# Calculated maximum shift of a host atom and defect formation energy for point defects in crystals that contain hafnium

Listed below are 9 point defects in crystals that contain hafnium. Their maximum shift of a host atom and defect formation energy were calculated in UPET 0.3.1 with PET-OMat-S+D3(BJ).

| crystal | crystal structure | defect | max. shift of a host atom (Å) | defect formation energy (eV) |
|---|---|---|---|---|
| Hf5Se3S7 | P3m1 | Hf vacancy (site 2 of 5), cell of 44 atoms | 0.959 | 7.25 |
| Hf3N4 | Fd-3m | Hf interstitial, cell of 29 atoms | 0.529 | 7.99 |
| HfSnSeS3 | P3m1 | Sn interstitial, cell of 25 atoms | 0.457 | 1.09 |
| ZrHf3O8 | P-4m2 | Zr interstitial, cell of 49 atoms | 0.231 | 3.46 |
| SrHfCu10 | P6/mmm | Cu vacancy (site 2 of 3), cell of 35 atoms | 0.150 | 1.25 |
| ZrHfSe3S | P3m1 | Zr-on-Se antisite (site 2 of 3), cell of 24 atoms | 0.120 | 2.75 |
| Mg4ZrHfO8 | C2/m | Hf-on-Mg antisite (6-fold site), cell of 28 atoms | 0.117 | 1.27 |
| Hf2SnS6 | P-3m1 | S vacancy (site 1 of 3), cell of 35 atoms | 0.067 | 3.95 |
| ZrHfSeS3 | P3m1 | S vacancy (site 2 of 3), cell of 23 atoms | 0.063 | 4.02 |

In this table, defect formation energy does not follow maximum shift of a host atom in any clear way. Defect formation energy is highest for the Hf interstitial in Hf3N4 (7.99 eV) and lowest for the Sn interstitial in HfSnSeS3 (1.09 eV).